## Table of ionisation energy, electron affinity and band gap: films that contain oxygen

Below are ionisation energy, electron affinity and band gap for 8 films that contain oxygen. The values come from HSE06@PBE calculations run in GPAW 26.7.0. The crystal structures were relaxed beforehand with PBEsol.

```
crystal        crystal structure                     film  ionisation energy (eV)  electron affinity (eV)  band gap (eV)
Cd2SnO4(010)                Pbam                   14.9 Å                     7.1                    5.22            1.9
AlAgO2(11-20)           P6_3/mmc                    4.3 Å                     6.3                    3.41            2.9
BaSnPbO4(001)                  –  13 Å, Pb at the surface                     6.2                    2.53            3.7
SiGeO4(010)                   Pc                   21.2 Å                     9.4                    4.51            4.9
HfO2(001)                 P2_1/c                   10.3 Å                     8.3                    2.76            5.6
Y2O3(0001)                 P-3m1                    5.8 Å                     7.6                    1.96            5.6
LiNbO3(0001)                 R-3                    9.5 Å                     7.9                    1.95            6.0
SiO2(110)                 C222_1                    8.7 Å                     9.6                    2.60            7.0
```

5.22 eV for Cd2SnO4(010) is the largest electron affinity listed. The smallest is 1.95 eV, for LiNbO3(0001). As a rule, where the electron affinity is larger, the band gap is smaller. Against the trend, HfO2(001) has a larger electron affinity than BaSnPbO4(001), 2.76 eV against 2.53 eV, and a band gap that is larger, 5.6 eV against 3.7 eV.